Calculations with PBE in Quantum ESPRESSO supplied the net spin moments per atom shown below for 9 crystals of space group P4/mmm. The crystal structures had previously been relaxed with PBEsol. Mean atomic masses are derived from the formulae, not from the calculations.

| crystal | net moment per atom (μB) | mean atomic mass (u) |
|---|---|---|
| La3TiAl2O9 | 0.046 | 44.17 |
| Ba3Fe2SO5 | 0.756 | 57.79 |
| Ba3Fe2SeO5 | 0.759 | 62.06 |
| AlRuBi2O6 | 0.073 | 64.20 |
| TiRuBi2O6 | 0.043 | 66.29 |
| Ba3Fe2TeO5 | 0.769 | 66.48 |
| Mn6NiIr | 0.134 | 72.57 |
| VCo4Ru5 | 0.725 | 79.20 |
| Ta4CoNi | 0.156 | 140.24 |

The values give no sign of a systematic link between the net spin moment per atom and the mean atomic mass.